Here we collect the change in volume per atom, density of states near the Fermi level and distance to the site's neighbours of 10 point defects in crystals that contain aluminium. Every value was calculated with PBEsol, using GPAW.

| crystal | crystal structure | defect | change in volume (%) | DOS within 0.4 eV of the Fermi level (states/eV per atom) | mean distance to neighbours (Å) |
|---|---|---|---|---|---|
| TiNbAlC | P-3m1 | W-doped, cell of 32 atoms | -0.694 | 0.358 | 2.09 |
| Ti2TaAlC2 | P6_3/mmc | 25% Mg | 2.895 | 0.430 | 2.21 |
| AlGaAu | R-3m | Cu-doped, cell of 24 atoms | -1.722 | 0.282 | 2.51 |
| SrAl4 | I4/mmm | 12.5% Ge | -0.758 | 0.358 | 2.65 |
| NaAlSi | P4/nmm | Sn-doped, cell of 24 atoms | 2.653 | 0.177 | 2.69 |
| TiAl4Mo | Amm2 | 25% W, −1% biaxial strain in the (010) plane | -0.082 | 0.621 | 2.80 |
| Al9CuAg2 | P4/mmm | Zn-doped, cell of 48 atoms | -0.301 | 0.365 | 2.82 |
| Ti2Al2RhRu3 | P4/mmm | Au-doped, cell of 32 atoms | 1.033 | 0.475 | 2.87 |
| Ti2NbAl3 | P-3m1 | In-doped, cell of 36 atoms | 0.904 | 0.672 | 2.89 |
| ZrHf2Al | Pmm2 | 25% Ti | 0.462 | 0.977 | 3.07 |

Of all the crystals in the table, ZrHf2Al with 25% Ti has the largest distance to the site's neighbours at 3.07 Å, while W-doped TiNbAlC has the smallest distance to the site's neighbours at 2.09 Å. If you sort the crystals by density of states near the Fermi level, the distance to the site's neighbours generally climbs along with it, if not at every single step.

Not every crystal fits, though. Ti2TaAlC2 with 25% Mg has a higher density of states near the Fermi level than Sn-doped NaAlSi (0.430 states/eV per atom against 0.177 states/eV per atom), yet a smaller distance to the site's neighbours (2.21 Å against 2.69 Å). With density of states near the Fermi level values of 0.358 states/eV per atom and 0.365 states/eV per atom, W-doped TiNbAlC and Zn-doped Al9CuAg2 are hard to tell apart, but their distance to the site's neighbours of 2.09 Å and 2.82 Å sets them clearly apart.